For 12 crystals that contain vanadium, the elastic constant C12, transverse speed of sound and Poisson's ratio were calculated with PBEsol using Quantum ESPRESSO 7.5, and the results are given below.

```
crystal  structure  C12 (GPa)  transverse speed of sound (km/s)  Poisson's ratio
Rb3VO8       I-42m      22.71                             1.989             0.30
VCr      CsCl type     155.96                             2.902             0.39
V3Pt         Pm-3n     145.48                             3.145             0.31
VInFe2     Heusler     155.35                             3.158             0.32
V2RuW      Heusler     162.46                             3.268             0.30
YVO4      I4_1/amd      50.50                             3.434             0.34
VSe        WC type      81.32                             3.741             0.23
VW3N4        P-6m2     200.37                             3.874             0.27
VW2N3          R32     202.85                             4.204             0.25
VH2       fluorite     129.98                             4.464             0.28
TaV2N3         R32     217.41                             5.099             0.21
VMo2N3         R32     189.22                             5.238             0.25
```

- The highest transverse speed of sound in the table belongs to VMo2N3, at 5.238 km/s, and the lowest to Rb3VO8, at 1.989 km/s.
- Where the Poisson's ratio is higher, the transverse speed of sound is mostly lower.
- YVO4 departs from this pattern relative to Rb3VO8. Its Poisson's ratio is higher, 0.34 against 0.30, while its transverse speed of sound is higher, 3.434 km/s against 1.989 km/s.
- VH2 and VSe also break the tendency: VH2 has the higher Poisson's ratio (0.28 against 0.23), yet its transverse speed of sound is higher (4.464 km/s against 3.741 km/s).
- Averaged over the 4 crystals that contain nitrogen, the transverse speed of sound is 4.604 km/s. For the rest it is 3.263 km/s.